Volume per atom and density for a set of crystals with the half-Heusler structure

Values: volume per atom and density of 12 crystals with the half-Heusler structure, obtained from MACE-MPA-0 calculations run in MACE. No calculation is needed for the mean atomic mass: the formula gives it.

| crystal | volume per atom (Å³) | mean atomic mass (u) | density (g/cm³) |
|---|---|---|---|
| MgScGa | 22.8 | 46 | 3.38 |
| ScRhS | 18.1 | 60 | 5.49 |
| ZnAgN | 13.8 | 62 | 7.53 |
| TiPdSn | 20.0 | 91 | 7.57 |
| AlGaPt | 17.7 | 97 | 9.14 |
| ErNiSb | 21.1 | 116 | 9.11 |
| HfNiSn | 19.0 | 119 | 10.38 |
| TiOsTe | 19.3 | 122 | 10.46 |
| TbMgPb | 28.9 | 130 | 7.48 |
| YRuBi | 24.7 | 133 | 8.93 |
| LaPtBi | 27.9 | 181 | 10.76 |
| ErPtBi | 24.9 | 190 | 12.72 |

- ErPtBi has the highest density in the table, 12.72 g/cm³, and MgScGa the lowest, 3.38 g/cm³.
- Broadly, mean atomic mass and density rise together, so a higher mean atomic mass usually means a higher density.
- Compare TbMgPb and AlGaPt: the mean atomic mass is 130 u against 97 u, so higher for TbMgPb, but the density of TbMgPb, 7.48 g/cm³, is lower than the 9.14 g/cm³ of AlGaPt.
- TbMgPb has heavier atoms than AlGaPt, yet is less dense. The reason is the room they take up, 28.9 Å³ per atom against 17.7 Å³.
- The same holds for YRuBi relative to HfNiSn: with 133 u against 119 u, YRuBi has the higher mean atomic mass, and its density is nevertheless lower, at 8.93 g/cm³ against 10.38 g/cm³.
- YRuBi is less dense than HfNiSn although its atoms are heavier, because they take up more room: 24.7 Å³ per atom against 19.0 Å³.
- The 3 crystals that contain platinum average 10.87 g/cm³ in density, the others 7.81 g/cm³.